# Density and volume per atom of crystals of space group R32

The density and volume per atom shown below were not measured but calculated, with AM05 in SIESTA, for 8 crystals of space group R32. One column needs no calculation at all: the mean atomic mass comes straight from the formula of each crystal.

```
crystal,mean atomic mass (u),density (g/cm³),volume per atom (Å³)
Cu5Sn,73,9.370,12.890
CdSnO3,56,7.022,13.201
NaLiBi2O6,54,6.746,13.388
Ta5Mo3,149,14.528,17.040
Ag5Sn,110,10.350,17.595
Au5Sn,184,17.182,17.775
RbZn2BBr2O3,48,3.397,23.621
Mg6As2PBr3,47,3.015,25.997
```

In this table the mean atomic mass and the density rank the crystals identically, with no exceptions at all. The series Cu5Sn 9.370 g/cm³, Ag5Sn 10.350 g/cm³, Au5Sn 17.182 g/cm³ replaces one element by the next one down its group, and the density increases with each replacement. Of all the crystals listed, Au5Sn has the highest density (17.182 g/cm³) and Mg6As2PBr3 the lowest (3.015 g/cm³).